**Calculated band gaps of crystals that contain yttrium**

We calculate the band gaps of 9 crystals that contain yttrium. We use evGW0@r2SCAN and run the calculations in VASP 6.6.1. The table below shows the results. r2SCAN provides the relaxed structures. The calculations here start from them. The column of mean atomic mass needs no calculation. The formula determines it.

\begin{tabular}{lrr}
\hline
crystal & mean atomic mass (u) & band gap (eV) \\
\hline
YTaO4 (C2/c) & 56 & 6.27 \\
LaYIn2O6 (P4/mmm) & 55 & 3.19 \\
Y2CuAgO4 (P-6m2) & 52 & 3.56 \\
YGaN2 (R-3m) & 47 & 2.22 \\
YSc2InN4 (C2/m) & 44 & 1.86 \\
Y3NbO7 (Cmcm) & 43 & 4.93 \\
LaYSc2O6 (P4/mmm) & 41 & 3.97 \\
LaYAl2O6 (P4/mmm) & 38 & 4.96 \\
LaYAl2O6 (P-3m1) & 38 & 5.45 \\
\hline
\end{tabular}

The band gap of YTaO4 is 6.27 eV. This is the largest value here. The smallest value belongs to YSc2InN4, at 1.86 eV. Compare the band gap with the mean atomic mass. No clear trend links them in this set.